**Maximum atomic spin moment, band gap on the k-point mesh and volume per atom for a set of crystals that contain calcium**

We calculate the maximum atomic spin moment, band gap on the k-point mesh and volume per atom of 7 crystals that contain calcium. We use PBE+U and run the calculations in VASP. The table below shows the results. Gaps under 0.1 eV are given as zero.

```
crystal,max. spin moment of an atom (μB),gap on the k-point mesh (eV),volume per atom (Å³)
Ca5Mn4O12 (P-62m),4.53,0.4,11.52
Ca2CoOsO6 (P2_1/c),2.63,0.0,11.78
Ca3VPtO6 (R-3c),2.62,1.3,12.67
Ca2InNiO5 (Ima2),1.49,0.0,13.06
CaV2O5 (Pmmn),1.04,2.2,13.22
CaCoCO4 (Ccc2),2.60,2.5,14.26
CaCrOF4 (Fdd2),2.16,1.4,14.82
```

As a rule, a larger volume per atom comes with a smaller maximum atomic spin moment. The rule is a tendency, not a law. An exception is CaCoCO4 against Ca2InNiO5. Its volume per atom is larger (14.26 Å³ against 13.06 Å³), yet its maximum atomic spin moment is larger (2.60 μB against 1.49 μB). CaCrOF4 and CaV2O5 also break the trend. CaCrOF4 has the larger volume per atom, 14.82 Å³ against 13.22 Å³. Yet its maximum atomic spin moment is larger than that of CaV2O5, 2.16 μB against 1.04 μB. CaV2O5 shows the smallest maximum atomic spin moment, 1.04 μB. Ca5Mn4O12 shows the largest, 4.53 μB.